**Films that contain rubidium: mean nearest-neighbour distance, band gap and surface energy**

This table holds calculated mean nearest-neighbour distance, band gap and surface energy of 9 films that contain rubidium. Method: PBEsol, program: VASP.

```
crystal           crystal structure    film  mean nearest-neighbour distance (Å)  band gap (eV)  surface energy (J/m²)
Rb2Pd3Se4(010)                 Fddd  11.1 Å                               2.6430           0.00                   0.77
RbLiF2(001)                    C2/c  11.6 Å                               2.0449           5.25                   0.40
RbBa2PCl2(11-20)              P-6m2   4.5 Å                               3.0367           1.17                   0.36
RbInS2(110)                   I-42d   7.8 Å                               2.6010           2.07                   0.36
Rb4PdPtC4(010)                 C2/m  10.7 Å                               2.0760           1.05                   0.33
RbLi4La(11-20)               P6/mmm   7.8 Å                               3.1845           0.00                   0.29
RbHg2(100)                     Imma  10.6 Å                               3.2421           0.00                   0.28
RbBr(110)                 rock salt   4.8 Å                               3.2540           4.13                   0.19
CsRb(010)                    P2_1/m  12.6 Å                               4.9714           0.00                   0.08
```

The surface energy and the mean nearest-neighbour distance tend to move in opposite directions: a higher surface energy mostly comes with a smaller mean nearest-neighbour distance. Rb2Pd3Se4(010) does not fit this trend. Its surface energy is higher than that of Rb4PdPtC4(010) (0.77 J/m² against 0.33 J/m²), yet its mean nearest-neighbour distance is larger (2.6430 Å against 2.0760 Å). The highest surface energy belongs to Rb2Pd3Se4(010) (0.77 J/m²), the lowest to CsRb(010) (0.08 J/m²).